In this section we look at 14 crystals that contain antimony, whose mean nearest-neighbour distance, formation energy and density were calculated with PBEsol in VASP 6.6.1 and are given in the table below.

| crystal | structure | mean nearest-neighbour distance (Å) | formation energy (eV/atom) | density (g/cm³) |
|---|---|---|---|---|
| Cs2AuSbI6 | P4/mmm | 3.1449 | -0.922 | 5.43 |
| CaZn2BiSb | Pmmm | 2.7040 | -0.029 | 5.92 |
| CdSnBiSb | R3m | 2.8171 | 0.062 | 6.55 |
| Sb4TeSe | P-3m1 | 2.9326 | -0.078 | 6.69 |
| Al3Ga2Sb3As2 | R3m | 2.5487 | -0.187 | 4.60 |
| LiZr4CuSb6 | I-42m | 2.8606 | -0.545 | 7.41 |
| AlIn3Sb2P2 | Cmm2 | 2.5449 | -0.129 | 4.96 |
| In4Sb3As | Cm | 2.7309 | -0.095 | 5.66 |
| Ga6InSb5As2 | R3m | 2.5852 | -0.128 | 5.53 |
| In4Sb3N | P3m1 | 2.5736 | 0.204 | 5.91 |
| Ge2Sb2Te4Se | Cm | 2.7984 | -0.082 | 6.20 |
| Al2Ga5Sb3As4 | R3m | 2.5045 | -0.209 | 5.00 |
| AlIn2Sb2As | Imm2 | 2.6655 | -0.125 | 5.23 |
| GaIn2Sb3 | Pm | 2.7252 | -0.075 | 5.65 |

In the table, LiZr4CuSb6 has the highest density and Al3Ga2Sb3As2 the lowest, with values of 7.41 g/cm³ and 4.60 g/cm³ respectively. On the whole, crystals with a larger mean nearest-neighbour distance also tend to have a higher density, although the trend is not without exceptions. Cs2AuSbI6 is one case that doesn't fit. Its mean nearest-neighbour distance of 3.1449 Å is larger than the 2.7040 Å of CaZn2BiSb. Its density of 5.43 g/cm³ is lower than the 5.92 g/cm³ of CaZn2BiSb. Splitting the table into the 4 crystals that contain aluminium and those that do not, we find mean values of the density of 4.95 g/cm³ and 6.09 g/cm³ respectively. Whether all of these crystals can be made is not something calculations of this kind reveal, and some exist only on paper.